We report calculated mean nearest-neighbour distance and surface energy for 11 films with (0001) faces. Calculations used PET-OMat-S in UPET 0.3.1.

```
crystal         crystal structure    film  mean nearest-neighbour distance (Å)  surface energy (J/m²)
Al(0001)                 P6_3/mmc  16.6 Å                                 2.84                   0.73
Ga3Ni2(0001)                P-3m1  14.8 Å                                 2.45                   1.37
AlN(0001)                P6_3/mmc   8.4 Å                                 1.91                   0.75
LiAg2(0001)                 P-3m1   6.8 Å                                 2.73                   0.53
CrSi2(0001)                P6_222   4.2 Å                                 2.44                   1.79
Mn3Ge(0001)              P6_3/mmc   4.2 Å                                 2.51                   1.53
Ta2NbCo9(0001)              P-3m1   6.3 Å                                 2.54                   2.43
Mg3Sn(0001)              P6_3/mmc  13.0 Å                                 3.12                   0.49
Zn(0001)                      hcp   7.4 Å                                 2.71                   0.41
Te(0001)                   P3_221  13.9 Å                                 2.85                   0.40
Cu(0001)                      hcp  10.5 Å                                 2.55                   1.40
```

- Crystals with a higher surface energy tend to have a smaller mean nearest-neighbour distance.
- Ta2NbCo9(0001) deviates from this trend: its surface energy (2.43 J/m²) exceeds that of AlN(0001) (0.75 J/m²), yet its mean nearest-neighbour distance (2.54 Å) is larger than that of AlN(0001) (1.91 Å).
- The mean nearest-neighbour distance ranges from 1.91 Å for AlN(0001) to 3.12 Å for Mg3Sn(0001).